Here are 8 films with (11-20) faces with their surface energy and work function. None of these numbers were measured. They come from PBE calculations run in VASP.

| crystal | crystal structure | film | surface energy (J/m²) | work function (eV) |
|---|---|---|---|---|
| Zr2CN(11-20) | R-3m | 9.9 Å | 2.958 | 3.076 |
| LuScPt2Bi2(11-20) | R3m | 7.0 Å | 1.002 | 3.933 |
| AlNiCu2(11-20) | P3m1 | 5.3 Å | 1.455 | 4.260 |
| TlSbTe2(11-20) | R-3m | 6.7 Å | 0.369 | 4.340 |
| TaWCO(11-20) | P3m1 | 4.5 Å | 0.741 | 4.379 |
| SiGePbC(11-20) | R3m | 5.8 Å | 0.895 | 4.511 |
| AgAu(11-20) | WC type | 4.4 Å | 0.864 | 4.852 |
| FeCuSe2(11-20) | P3m1 | 5.9 Å | 0.126 | 5.301 |

The work function and the surface energy tend to move in opposite directions. Where the work function is larger, the surface energy is usually lower. SiGePbC(11-20) and TlSbTe2(11-20) go against the trend. The work function is 4.511 eV for SiGePbC(11-20) and 4.340 eV for TlSbTe2(11-20). But the surface energy is 0.895 J/m² for SiGePbC(11-20) and 0.369 J/m² for TlSbTe2(11-20), so it is higher for SiGePbC(11-20).